# Computed density and formation energy across crystals of space group R3m

Below are 9 crystals of space group R3m with their density and formation energy. All values were calculated in GPAW at the PBE level.

```
crystal   density (g/cm³)  formation energy (eV/atom)
SnPbO2                7.8                     −0.9942
AlInSbN               5.2                      0.0325
ZrGe2N4               6.0                     −0.2972
Ge4SeS7               4.0                     −0.1788
Rb3KSeS4              2.7                     −0.6863
ZnHgSe2               6.5                     −0.4466
Hg2SbCl               6.4                     −0.2062
AlSbP2                3.3                     −0.0954
Bi3Sb5                7.6                      0.0024
```

Of all entries, AlInSbN shows the highest formation energy (0.0325 eV/atom) and SnPbO2 the lowest (−0.9942 eV/atom). In this table the formation energy and the density show no clear relation.